# Crystals of two elements: bulk modulus, Poisson's ratio and density

For 14 crystals of two elements, the bulk modulus, Poisson's ratio and density were computed at the rVV10 level with VASP. The table gives the results.

```
crystal   structure  bulk modulus (GPa)  Poisson's ratio  density (g/cm³)
HfC       rock salt                 234           0.1972            12.36
InAg3    Cu3Au type                  78           0.3852             9.38
HfO2       I4_1/amd                 183           0.3790             8.13
PbSe         I4/mmm                  48           0.2640             7.77
WS2        P6_3/mmc                  61           0.2343             7.37
MoTe2           R3m                  41           0.2530             7.26
WSe3           Cmcm                  34           0.2595             6.73
ZrC       rock salt                 216           0.2068             6.43
As2Te3         R-3m                  39           0.2485             5.94
SnO2       I4_1/amd                 141           0.3552             5.81
SnSe           Pnma                  29           0.2768             5.66
MnI2           C2/m                  21           0.2935             5.07
VCl2           C2/m                  29           0.2796             3.22
Se2C         rutile                   8           0.3760             3.19
```

Of all entries, HfC has the highest bulk modulus, 234 GPa, and Se2C the lowest, 8 GPa. The bulk modulus and the density tend to move together. Where the bulk modulus is higher, the density is mostly higher too. An exception appears between ZrC (bulk modulus 216 GPa, density 6.43 g/cm³) and PbSe (bulk modulus 48 GPa, density 7.77 g/cm³). The bulk modulus is higher for ZrC, but its density is lower. Among the 3 crystals that contain carbon, the bulk modulus averages 153 GPa. Outside this group the average is 64 GPa.